For this exercise we take 10 crystals of space group P2/m and tabulate their formation energy and mean nearest-neighbour distance. Every value was calculated with PBE, using Quantum ESPRESSO.

```
crystal,formation energy (eV/atom),mean nearest-neighbour distance (Å)
ScGaCu2O4,-1.80,1.906
Ru5Si2Ge,-0.33,2.455
AlGaCu2O4,-1.66,1.898
W3Mo5,-0.01,2.740
ScAlCu2O4,-2.16,1.895
Ta3Nb2Ru5,-0.33,2.659
ScInCu2O4,-1.73,1.926
Ni3Cu5,0.03,2.514
ZnGaHgAs2,0.10,2.715
Al2CuPt,-0.48,2.632
```

As a general tendency, where the formation energy is higher, the mean nearest-neighbour distance is larger too. Compare Ni3Cu5 with Ta3Nb2Ru5. The formation energy of Ni3Cu5 is higher (0.03 eV/atom against -0.33 eV/atom), while its mean nearest-neighbour distance is smaller (2.514 Å against 2.659 Å). No crystal in the table exceeds the mean nearest-neighbour distance of W3Mo5, which is 2.740 Å, and none falls below that of ScAlCu2O4, which is 1.895 Å.